### Maximum atomic spin moment and band gap on the k-point mesh: crystals that contain bismuth

We calculated the maximum atomic spin moment and band gap on the k-point mesh of 15 crystals that contain bismuth with r2SCAN, using VASP. The table collects the results. All structures were first relaxed with PBE+U. The calculations here then started from them. A gap below 0.1 eV counts as zero. The mean atomic mass is read off the formula. It is not an output of the calculations.

```
crystal             max. spin moment of an atom (μB)  gap on the k-point mesh (eV)  mean atomic mass (u)
Ni4B3BiO10 (Cm)                                 1.70                          1.96                    35
Ca4VBi5O13 (Pm)                                 1.83                          0.66                    64
LiCrBiO4 (P4_322)                               1.89                          0.65                    47
FePbBiO5 (C2/m)                                 3.92                          0.61                    69
K2Cr2Bi2O7 (C2/m)                               2.67                          0.58                    55
Ni3PtBi2O8 (P-1)                                1.58                          0.52                    66
NaCo2BiO6 (P4mm)                                2.97                          0.31                    45
Cr4Bi2O9 (Pbam)                                 2.93                          0.14                    51
MnFeBi2O6 (P2_1/c)                              4.04                          0.13                    62
Mn2Bi2O7 (C2/m)                                 4.21                          0.00                    58
Ca3Mn4BiO12 (Pm)                                3.19                          0.00                    37
Sr2NiBi2O6 (Cmce)                               1.45                          0.00                    68
MnCrBiO6 (P4_2nm)                               2.84                          0.00                    46
V2Bi2O7 (Fd-3m)                                 1.10                          0.00                    57
Cd2CoBiO6 (Cmc2_1)                              2.90                          0.00                    59
```

Of the crystals here, 3 contain nickel. The band gap on the k-point mesh averages 0.83 eV among them and 0.26 eV among the rest. The maximum atomic spin moment and the band gap on the k-point mesh vary here without any clear connection.